The following table collects calculated electron affinity and minimum direct gap for 8 single layers. We obtain them with MS2 in GPAW. PBE provides the relaxed crystal structures that these calculations start from.

```
crystal  electron affinity (eV)  minimum direct gap (eV)
SnO                         2.5                     3.28
LuBiI6                      3.6                     3.22
HfBrN                       4.1                     2.29
ZrBrN                       4.5                     2.13
SnBrN                       4.9                     1.63
Bi2Se3                      5.1                     1.36
As2Se3                      4.7                     1.27
Sb2Se3                      4.9                     0.95
```

As a rule, the electron affinity is smaller where the minimum direct gap is larger. SnBrN runs against this tendency: its minimum direct gap is larger than that of As2Se3 (1.63 eV against 1.27 eV), yet its electron affinity is larger (4.9 eV against 4.7 eV). A similar minimum direct gap, 3.28 eV for SnO and 3.22 eV for LuBiI6, does not bring a similar electron affinity. The values are 2.5 eV and 3.6 eV. Splitting the table, we find a mean minimum direct gap of 1.19 eV for the 3 crystals that contain selenium and of 2.51 eV for all others.